# Point defects in crystals that contain nitrogen: maximum gap near the Fermi level and maximum atomic spin moment

The following table holds calculated maximum gap near the Fermi level and maximum atomic spin moment for 6 point defects in crystals that contain nitrogen. We run all calculations with vdW-DF-cx in SIESTA. We relax the crystal structures with PBE before these calculations.

| crystal | crystal structure | defect | max. gap near the Fermi level (eV) | max. spin moment of an atom (μB) |
|---|---|---|---|---|
| Y2Sc2AlN5 | Cm | 16.7% Pb | 0.299 | 0.2 |
| SiGe5N8 | Pm | Ge vacancy (site 4 of 5), cell of 41 atoms | 1.713 | 0.8 |
| Si3Ge3N8 | P-6 | C-doped, cell of 28 atoms | 1.571 | 0.7 |
| Si2GeN4 | I-42d | 12.5% In | 2.503 | 0.1 |
| Sc3AlIn2N6 | P3m1 | In vacancy (site 2 of 2), cell of 35 atoms | 0.908 | 0.8 |
| Al2InN3 | Cm | In vacancy (site 2 of 2), cell of 35 atoms | 1.228 | 0.6 |

The table places Si2GeN4 with 12.5% In at one end of the maximum gap near the Fermi level range, with 2.503 eV, and Y2Sc2AlN5 with 16.7% Pb at the other, with 0.299 eV. Sorting by maximum gap near the Fermi level does not bring the maximum atomic spin moment values into any clear order. A mean maximum gap near the Fermi level of 1.929 eV holds for the 3 crystals that contain germanium, against 0.812 eV for the remaining ones.